## Calculated formation energy and density of crystals of three elements

Calculations with r2SCAN, carried out in GPAW 26.7.0, provide the formation energy and density of the 11 crystals of three elements listed below. The values of mean atomic mass were taken from the formulas and are not outputs of the calculations.

| crystal | formation energy (eV/atom) | density (g/cm³) | mean atomic mass (u) |
|---|---|---|---|
| ZrTiN2 (R-3m) | -1.890 | 6.4 | 41.78 |
| Rb2SnBr6 (Fm-3m) | -1.530 | 4.1 | 85.45 |
| Bi2Cl5F (I4/mmm) | -1.283 | 3.5 | 76.78 |
| BaAgP (P6_3/mmc) | -0.874 | 5.8 | 92.06 |
| NaAlTe2 (I-42d) | -0.837 | 3.7 | 76.29 |
| LiSbS2 (P4/mmm) | -0.724 | 4.0 | 48.21 |
| TiTaSi4 (C2/m) | -0.402 | 6.5 | 56.86 |
| ZnGeP2 (I-42d) | -0.298 | 4.2 | 49.99 |
| Cu3SbSe4 (I-42m) | -0.235 | 5.7 | 78.54 |
| TiAlMo (half-Heusler) | 0.573 | 5.0 | 56.93 |
| TlO4F (F-43m) | 1.287 | 5.0 | 47.90 |

Comparing formation energy with mean atomic mass across the table does not reveal a consistent trend.